**Maximum zone-centre phonon frequency without LO shift, volume per atom and minimum optical phonon frequency of crystals of three elements**

The table below lists the maximum zone-centre phonon frequency without LO shift, volume per atom and minimum optical phonon frequency of 9 crystals of three elements, calculated with PET-OMAD-S in UPET. No calculation is needed for the mean atomic mass, which is fixed by the formula of each crystal.

```
crystal          max. phonon at Γ, no LO shift (cm⁻¹)  mean atomic mass (u)  volume per atom (Å³)  min. optical phonon at Γ (cm⁻¹)
ScAlSb2 (R3m)                                   298.3                  78.9                  31.8                               30
Hg2SeS (P-4m2)                                  225.6                 128.1                  27.0                               18
Mg3SeS2 (P3m1)                                  362.3                  36.0                  23.7                               47
GaAlAs2 (P3m1)                                  348.3                  61.6                  22.8                               56
NiAsS (P2_13)                                   325.1                  55.2                  14.8                              111
MoTeO6 (P4mm)                                   918.9                  39.9                  14.3                             -157
HfMoC2 (P-3m1)                                  656.2                  74.6                  11.5                              115
TiSiC (I-4m2)                                   838.9                  29.3                  11.5                               26
Ti4CN3 (P4/mmm)                                 655.4                  30.7                   9.4                              190
```

Of all entries, ScAlSb2 has the largest volume per atom, at 31.8 Å³, while Ti4CN3 has the smallest volume per atom, at 9.4 Å³. A larger volume per atom mostly goes together with a lower maximum zone-centre phonon frequency without LO shift in this table. Exceptions exist, such as MoTeO6 compared with Ti4CN3. The volume per atom of MoTeO6 (14.3 Å³) is larger than that of Ti4CN3 (9.4 Å³), but its maximum zone-centre phonon frequency without LO shift (918.9 cm⁻¹) is higher than 655.4 cm⁻¹. When only the 3 crystals that contain carbon are considered, the mean volume per atom is 10.8 Å³. The rest average 22.4 Å³.

For the phonon frequencies in the table, the convention is followed that imaginary values are given as negative. An imaginary frequency shows that this form of the structure is not stable.